**Results for nitrogen vacancies: outward shift of the neighbours, maximum atomic spin moment, gap between filled and empty levels and maximum shift of a host atom**

The table below lists the outward shift of the neighbours, maximum atomic spin moment, gap between filled and empty levels and maximum shift of a host atom of 8 nitrogen vacancies, calculated with PBE in Quantum ESPRESSO.

```
crystal	crystal structure	defect	mean outward shift of neighbours (Å)	max. spin moment of an atom (μB)	gap between filled and empty levels (eV)	max. shift of a host atom (Å)
Si5GeN8	I-4	N vacancy (next to 1 Ge and 2 Si), cell of 27 atoms	-0.1	0.1	0.30	0.341
Si3Ge3N8	R3	N vacancy (next to 1 Ge and 2 Si), cell of 27 atoms	0.0	0.1	0.36	0.300
Zr3Ge3N8	R3	N vacancy (next to 1 Ge and 2 Zr), cell of 27 atoms	-0.2	0.1	0.15	0.295
CdSiN2	R3m	N vacancy (4-fold site), cell of 27 atoms	0.0	0.1	0.00	0.273
BN	I-4m2	N vacancy, −2% biaxial strain in the (001) plane, cell of 31 atoms	0.0	0.1	0.18	0.117
ScAlN2	P3m1	N vacancy (next to 3 Al and 1 Sc), cell of 35 atoms	0.0	0.1	0.00	0.110
Si3N4	P6_3/m	N vacancy (site 1 of 2), cell of 27 atoms	-0.1	0.1	0.00	0.082
GaAlN2	P3m1	N vacancy (next to 3 Al and 1 Ga), cell of 35 atoms	0.0	0.1	0.08	0.071
```

Crystals with a larger maximum shift of a host atom tend to have a larger gap between filled and empty levels as well. Not every pair fits. Take the N vacancy in CdSiN2 (maximum shift of a host atom 0.273 Å, gap between filled and empty levels 0.00 eV) and the N vacancy in GaAlN2 (maximum shift of a host atom 0.071 Å, gap between filled and empty levels 0.08 eV): the N vacancy in CdSiN2 has the larger maximum shift of a host atom, yet its gap between filled and empty levels is smaller. On average, the gap between filled and empty levels is 0.27 eV for the 3 crystals that contain germanium. For the remaining crystals it is 0.05 eV. The N vacancy in Si3Ge3N8 (maximum shift of a host atom 0.300 Å, gap between filled and empty levels 0.36 eV) and the N vacancy in Zr3Ge3N8 (maximum shift of a host atom 0.295 Å, gap between filled and empty levels 0.15 eV) show that two crystals with nearly equal maximum shift of a host atom can differ clearly in gap between filled and empty levels.